Computed maximum atomic spin moments of crystals of space group R-3m that contain oxygen

We calculated maximum atomic spin moments for 13 crystals of space group R-3m that contain oxygen. The method was r2SCAN. The program was VASP. The results are listed below. The crystal structures were relaxed with PBEsol before these calculations. The mean atomic mass is not a result of the calculations. It follows from the formula.

| crystal | max. spin moment of an atom (μB) | mean atomic mass (u) |
|---|---|---|
| GdOF | 6.751 | 64 |
| Mn2SeO | 4.295 | 51 |
| CoNi4Cu3O8 | 1.084 | 38 |
| FeO | 3.520 | 36 |
| Ni3Ag2SbO8 | 1.088 | 46 |
| Gd2SeO | 6.839 | 102 |
| Li4Fe3CoO8 | 4.086 | 24 |
| CoCu3Pd4O8 | 0.792 | 50 |
| FeCoO2 | 3.814 | 37 |
| Li2MgMn3O8 | 2.867 | 24 |
| TiTaO4 | 0.863 | 49 |
| MgCoO2 | 2.657 | 29 |
| NaRuO2 | 0.869 | 39 |

The maximum atomic spin moment ranges from 0.792 μB for CoCu3Pd4O8 to 6.839 μB for Gd2SeO. No clear trend links maximum atomic spin moment and mean atomic mass in these data. Compare GdOF with Gd2SeO. Their maximum atomic spin moments nearly match, at 6.751 μB and 6.839 μB. Their mean atomic masses do not, at 64 u and 102 u.